For 9 films with (111) faces, the density of states near the Fermi level and work function were calculated with LDA using SIESTA, and the results are collected in the table. The geometries came from an earlier relaxation with PBEsol.

| crystal | crystal structure | film | DOS within 0.2 eV of the Fermi level (states/eV per atom) | work function (eV) |
|---|---|---|---|---|
| Zr3Al(111) | Cu3Au type | 10.0 Å | 1.51 | 3.89 |
| MnNi3(111) | Cu3Au type | 6.1 Å | 1.51 | 4.96 |
| Co(111) | fcc | 6.0 Å | 1.35 | 5.21 |
| TiAg3(111) | Cu3Au type | 4.7 Å | 1.24 | 4.58 |
| FeNi3(111) | Cu3Au type | 8.1 Å | 0.87 | 5.10 |
| IrSn2(111) | fluorite | 7.3 Å | 0.53 | 4.51 |
| Sn(111) | fcc | 13.7 Å | 0.50 | 3.99 |
| MgAg3(111) | – | 7 Å, Mg at the surface | 0.48 | 4.31 |
| NiSi2(111) | fluorite | 12.4 Å | 0.31 | 4.65 |

No clear connection between the work function and the density of states near the Fermi level was found in this set. In this set, the work function was largest for Co(111), with 5.21 eV, and smallest for Zr3Al(111), with 3.89 eV.